For 11 crystals of space group P4/mmm we now have elastic constant C12, mean nearest-neighbour distance and transverse speed of sound, calculated at the PBEsol level in SIESTA. They are all in the table.

```
crystal   C12 (GPa)  mean nearest-neighbour distance (Å)  transverse speed of sound (km/s)
ZrTiN2       207.27                                 2.20                             5.194
ZrNbCN       236.42                                 2.25                             4.956
ZrHfN2       236.25                                 2.27                             3.967
YScN2         82.15                                 2.34                             5.159
TaCo2Rh      233.14                                 2.60                             3.400
TiTaRu2      172.12                                 2.67                             2.587
CuAg          82.60                                 2.69                             2.129
CaLiMg2       15.49                                 3.11                             3.446
BaSrPCl       37.73                                 3.12                             2.397
LiBi          25.22                                 3.17                             1.392
BaSrBiCl      29.30                                 3.31                             1.774
```

- Elastic constant C12 and mean nearest-neighbour distance tend to move in opposite directions here: where the elastic constant C12 is higher, the mean nearest-neighbour distance is mostly smaller.
- ZrHfN2 and ZrTiN2 don't fit this. The elastic constant C12 of ZrHfN2 is higher (236.25 GPa vs. 207.27 GPa), but its mean nearest-neighbour distance of 2.27 Å is larger than the 2.20 Å of ZrTiN2.
- Among the crystals, 3 contain zirconium. Their mean elastic constant C12 is 226.65 GPa, against 84.72 GPa for the remaining ones.
- The elastic constant C12 of ZrNbCN is highest in the table at 236.42 GPa, while that of CaLiMg2 is lowest at 15.49 GPa.